## Calculated mean nearest-neighbour distance and electronic permittivity of crystals that contain nitrogen

Listed here are the mean nearest-neighbour distance and electronic permittivity of 19 crystals that contain nitrogen. Each value was computed with r2SCAN in the unnamed plane-wave code.

| crystal | structure | mean nearest-neighbour distance (Å) | electronic relative permittivity |
|---|---|---|---|
| Y2InN3 | P-3m1 | 2.3978 | 8.0 |
| Y2Sc2In3N7 | Imm2 | 2.3050 | 8.5 |
| Sc4In3N7 | C2/m | 2.2376 | 8.4 |
| BaZrN2 | P4/nmm | 2.2360 | 6.8 |
| YAlGaN3 | P3m1 | 2.1647 | 7.4 |
| YScAlGaN4 | Cm | 2.0067 | 7.1 |
| ThCN | C2/m | 1.9922 | 6.6 |
| ZrTiN2O | I4mm | 1.9314 | 6.5 |
| AlGa4N5 | I-4m2 | 1.9305 | 5.2 |
| AlGa5N6 | P3m1 | 1.9299 | 5.2 |
| Ga3AlN4 | P-43m | 1.9130 | 5.1 |
| Zn4Si3GeN8 | P1 | 1.8094 | 4.8 |
| ZnSiN2 | P2_1/c | 1.7978 | 4.6 |
| Al2BN3 | P3m1 | 1.7181 | 4.5 |
| Al5B3N8 | Pm | 1.6882 | 4.5 |
| WN2 | P-6m2 | 1.6401 | 13.2 |
| SiCN2 | Pmn2_1 | 1.5368 | 5.1 |
| NaLiH4N2 | Fdd2 | 1.3274 | 2.5 |
| LiH2N | Fddd | 1.2790 | 2.6 |

Of these crystals, WN2 has the highest electronic permittivity, at 13.2. NaLiH4N2 has the lowest electronic permittivity, at 2.5. Most pairs of crystals follow one pattern. The one with the higher electronic permittivity also has the larger mean nearest-neighbour distance.

Compare WN2 and ZrTiN2O. The electronic permittivity is higher for WN2 (13.2) than for ZrTiN2O (6.5). The mean nearest-neighbour distance is smaller for WN2 (1.6401 Å) than for ZrTiN2O (1.9314 Å). Of these crystals, 3 contain indium. Their mean electronic permittivity is 8.3, against 5.7 for the others.